Films with (100) faces: calculated minimum direct gap, electron affinity, surface energy and ionisation energy

In a series of VASP 6.6.1 calculations with PBEsol, the minimum direct gap, electron affinity, surface energy and ionisation energy were determined for 15 films with (100) faces, and the table summarizes the outcome.

```json
[
  {"crystal": "LaScO3(100)", "crystal structure": "Pnma", "film": "8.7 Å", "minimum direct gap (eV)": 3.639, "electron affinity (eV)": 2.1, "surface energy (J/m²)": 1.16, "ionisation energy (eV)": 5.7},
  {"crystal": "Si2CN4(100)", "crystal structure": "Aea2", "film": "11.0 Å", "minimum direct gap (eV)": 3.738, "electron affinity (eV)": 2.9, "surface energy (J/m²)": 1.32, "ionisation energy (eV)": 6.6},
  {"crystal": "CaLi2SiO4(100)", "crystal structure": "I-42m", "film": "10.0 Å", "minimum direct gap (eV)": 3.937, "electron affinity (eV)": 2.9, "surface energy (J/m²)": 1.04, "ionisation energy (eV)": 6.9},
  {"crystal": "BaSeS3(100)", "crystal structure": "P2_1/m", "film": "10.9 Å", "minimum direct gap (eV)": 1.145, "electron affinity (eV)": 3.7, "surface energy (J/m²)": 0.31, "ionisation energy (eV)": 4.8},
  {"crystal": "Zr4As4C(100)", "crystal structure": "I4/mmm", "film": "4.6 Å", "minimum direct gap (eV)": 0.568, "electron affinity (eV)": 3.8, "surface energy (J/m²)": 0.68, "ionisation energy (eV)": 4.4},
  {"crystal": "Al3As2P(100)", "crystal structure": "I-4m2", "film": "4.0 Å", "minimum direct gap (eV)": 2.060, "electron affinity (eV)": 3.8, "surface energy (J/m²)": 0.71, "ionisation energy (eV)": 5.7},
  {"crystal": "LiSnSb(100)", "crystal structure": "Cmc2_1", "film": "8.5 Å", "minimum direct gap (eV)": 0.628, "electron affinity (eV)": 3.9, "surface energy (J/m²)": 0.41, "ionisation energy (eV)": 4.3},
  {"crystal": "Cd4HgTe5(100)", "crystal structure": "Imm2", "film": "9.2 Å", "minimum direct gap (eV)": 1.221, "electron affinity (eV)": 4.0, "surface energy (J/m²)": 0.25, "ionisation energy (eV)": 5.2},
  {"crystal": "YNbO4(100)", "crystal structure": "P2_1", "film": "5.1 Å", "minimum direct gap (eV)": 2.860, "electron affinity (eV)": 4.1, "surface energy (J/m²)": 1.00, "ionisation energy (eV)": 6.8},
  {"crystal": "Si3GeC2(100)", "crystal structure": "C2", "film": "5.0 Å", "minimum direct gap (eV)": 0.363, "electron affinity (eV)": 4.2, "surface energy (J/m²)": 1.40, "ionisation energy (eV)": 4.3},
  {"crystal": "Sn2SeS(100)", "crystal structure": "Pmn2_1", "film": "6.2 Å", "minimum direct gap (eV)": 0.820, "electron affinity (eV)": 4.3, "surface energy (J/m²)": 0.46, "ionisation energy (eV)": 4.9},
  {"crystal": "BaScIO2(100)", "crystal structure": "Cmcm", "film": "12.1 Å", "minimum direct gap (eV)": 1.747, "electron affinity (eV)": 4.4, "surface energy (J/m²)": 1.00, "ionisation energy (eV)": 6.1},
  {"crystal": "Sr2LiReO6(100)", "crystal structure": "I4/m", "film": "8.3 Å", "minimum direct gap (eV)": 0.541, "electron affinity (eV)": 4.9, "surface energy (J/m²)": 1.19, "ionisation energy (eV)": 5.4},
  {"crystal": "Ga3AsP2(100)", "crystal structure": "I-4m2", "film": "5.8 Å", "minimum direct gap (eV)": 0.732, "electron affinity (eV)": 5.0, "surface energy (J/m²)": 0.86, "ionisation energy (eV)": 5.2},
  {"crystal": "TaNO(100)", "crystal structure": "P2_1/c", "film": "14.7 Å", "minimum direct gap (eV)": 1.591, "electron affinity (eV)": 5.3, "surface energy (J/m²)": 1.43, "ionisation energy (eV)": 6.9}
]
```

A general tendency emerges from the data, in that a higher ionisation energy is usually found in crystals with a larger minimum direct gap. One pair that departs from this trend is LaScO3(100) and TaNO(100). Although the minimum direct gap of LaScO3(100) is larger (3.639 eV compared with 1.591 eV), its ionisation energy of 5.7 eV is lower than the 6.9 eV found for TaNO(100). A second departure from this tendency appears for BaSeS3(100) and Sr2LiReO6(100): although BaSeS3(100) has the larger minimum direct gap (1.145 eV against 0.541 eV), its ionisation energy of 4.8 eV is lower than the 5.4 eV found for Sr2LiReO6(100). The minimum direct gap of CaLi2SiO4(100), 3.937 eV, is the largest in the set, whereas that of Si3GeC2(100), 0.363 eV, is the smallest. If only the 3 crystals that contain silicon are considered, the average minimum direct gap is 2.679 eV, whereas the other crystals give an average of 1.463 eV.